Calculated electron affinity and band gap of films that contain nitrogen

The table lists 21 films that contain nitrogen with their electron affinity and band gap. All values were calculated with HSE06 in the unnamed code.

| crystal | crystal structure | film | electron affinity (eV) | band gap (eV) |
|---|---|---|---|---|
| ZnAlNO(100) | Pca2_1 | 5.5 Å | 2.7 | 3.300 |
| MgCN2(11-20) | P6_3/mmc | 8.1 Å | 1.6 | 4.283 |
| SrN6(010) | Fddd | 5.7 Å | 1.3 | 5.245 |
| Hf2CN4(11-20) | P-3m1 | 7.0 Å | 2.6 | 3.107 |
| HC2N3(110) | Cmc2_1 | 7.7 Å | 3.0 | 4.467 |
| TaZn2N3(100) | Cmc2_1 | 4.9 Å | 2.8 | 3.168 |
| Sr2NF(001) | Fd-3m | 13.2 Å | 1.2 | 1.698 |
| CdGeN2(010) | Pna2_1 | 6.9 Å | 4.1 | 2.155 |
| Mg3N2(10-10) | P6_3/mmc | 6.0 Å | 2.5 | 1.368 |
| Ba3ZnN2O(110) | P4/mmm | 14.4 Å | 1.5 | 1.257 |
| Zn2GaNO2(100) | Cmc2_1 | 4.8 Å | 3.1 | 3.008 |
| Ba2ZnAsN(010) | P2_1/m | 8.3 Å | 1.9 | 1.341 |
| CdCN2(11-20) | R-3m | 12.3 Å | 2.2 | 3.327 |
| La2SeNF(110) | C2/m | 11.4 Å | 2.1 | 2.956 |
| CdSiN2(010) | Pna2_1 | 13.3 Å | 3.5 | 2.637 |
| Ca2PN3(001) | Cmce | 5.6 Å | 1.5 | 3.142 |
| Mg2SbN3(100) | Cmc2_1 | 10.3 Å | 2.8 | 2.745 |
| MgZn2N2(10-11) | P-3m1 | 12.8 Å | 3.0 | 1.286 |
| GeN2(001) | Pa-3 | 4.7 Å | 3.3 | 2.348 |
| ZnCN2(110) | I-42d | 12.4 Å | 2.4 | 4.497 |
| ZrZnN2(11-20) | P3m1 | 8.2 Å | 1.6 | 3.208 |

The largest band gap in the table belongs to SrN6(010), at 5.245 eV. The smallest belongs to Ba3ZnN2O(110), at 1.257 eV. Knowing the band gap of a crystal here gives no clear hint about its electron affinity.

TaZn2N3(100) and ZrZnN2(11-20) agree closely in band gap, with 3.168 eV and 3.208 eV. They differ clearly in electron affinity, with 2.8 eV and 1.6 eV. For the 5 crystals that contain carbon, the band gap averages 3.936 eV. For all others it averages 2.554 eV.